Maximum zone-centre phonon frequency without LO shift and effective hole mass of crystals that contain gold

We collect here the maximum zone-centre phonon frequency without LO shift and effective hole mass of 18 crystals that contain gold. PBE calculations in VASP provide every value.

| crystal | max. phonon at Γ, no LO shift (cm⁻¹) | hole mass (mₑ) |
|---|---|---|
| CsAu (CsCl type) | 48 | 0.23 |
| Ag3AuCl4 (P-43m) | 197 | 0.75 |
| LiAuCl2 (R-3m) | 221 | 1.03 |
| RbAuSe (Cmcm) | 222 | 0.86 |
| NaAu3Se2 (P-3m1) | 234 | 0.40 |
| AgAuSe (Cmme) | 255 | 0.65 |
| NaAuSe (Cmme) | 268 | 1.00 |
| KLiAu2S2 (Amm2) | 323 | 1.05 |
| Na4CuAuP2 (C2/m) | 339 | 0.47 |
| AlAuAsI (R3m) | 348 | 0.24 |
| RbAu3S2 (C2/m) | 357 | 1.49 |
| AlAuAsBr (R3m) | 364 | 0.29 |
| AlAuAsCl (R3m) | 373 | 0.32 |
| GaCo4AuS8 (F-43m) | 421 | 2.56 |
| NaAu3O2 (P-3m1) | 523 | 0.61 |
| KAu3O2 (P-3m1) | 524 | 0.62 |
| RbAu3O2 (P-3m1) | 526 | 0.64 |
| TlAu3O2 (P-3m1) | 545 | 0.73 |

At the top of the range in maximum zone-centre phonon frequency without LO shift stands TlAu3O2 with 545 cm⁻¹. At the bottom stands CsAu with 48 cm⁻¹. Knowing the maximum zone-centre phonon frequency without LO shift of a crystal here tells little about its effective hole mass. Down one group of the periodic table, with only one element changing, the maximum zone-centre phonon frequency without LO shift rises at each step: NaAu3O2 523 cm⁻¹, KAu3O2 524 cm⁻¹, RbAu3O2 526 cm⁻¹.